Results for crystals that contain niobium: density, formation energy and volume per atom

We calculated density, formation energy and volume per atom for 14 crystals that contain niobium with SevenNet-0 in SevenNet 0.13.0, and the results are collected in the table below.

```
crystal	structure	density (g/cm³)	formation energy (eV/atom)	volume per atom (Å³)
Na2TaNbS6	R3	3.77	-0.9135	22.58
NbAlO4	P-4m2	5.06	-2.5457	10.05
TiNbAlC	P-6m2	5.19	-0.6669	14.38
Ti4NbN5	Immm	5.93	-1.6249	9.92
Ba2ZrNbO6	P4/mmm	6.17	-3.0198	14.92
NbV5Ga2	P-4m2	7.01	-0.1676	14.42
Zr2Nb3CN4	Immm	7.49	-1.1329	11.73
NbAs	I4_1md	7.74	-0.6101	17.99
Zr3Nb3Hg2	P321	9.71	0.0410	20.37
Hf2Nb2CrN5	R3m	10.10	-1.1723	10.93
TaNbMo4	F-43m	10.49	-0.1116	17.36
HfTiTaNbN4	P2	10.66	-1.4005	10.83
TaNbN2	Imm2	11.36	-0.9858	11.03
TaNbW2	F-43m	15.61	-0.2078	17.06
```

Of all the crystals listed, Na2TaNbS6 has the largest volume per atom (22.58 Å³) and Ti4NbN5 the smallest (9.92 Å³). Sorting by formation energy mostly sorts by volume per atom as well: crystals with a higher formation energy generally show a larger volume per atom. NbV5Ga2 and Na2TaNbS6 are a case where it does not hold. NbV5Ga2 has -0.1676 eV/atom for formation energy and Na2TaNbS6 has -0.9135 eV/atom, yet the volume per atom of NbV5Ga2 is smaller, at 14.42 Å³ against 22.58 Å³. Averaged over the 5 crystals that contain nitrogen, the volume per atom is 10.89 Å³. The others average 16.57 Å³.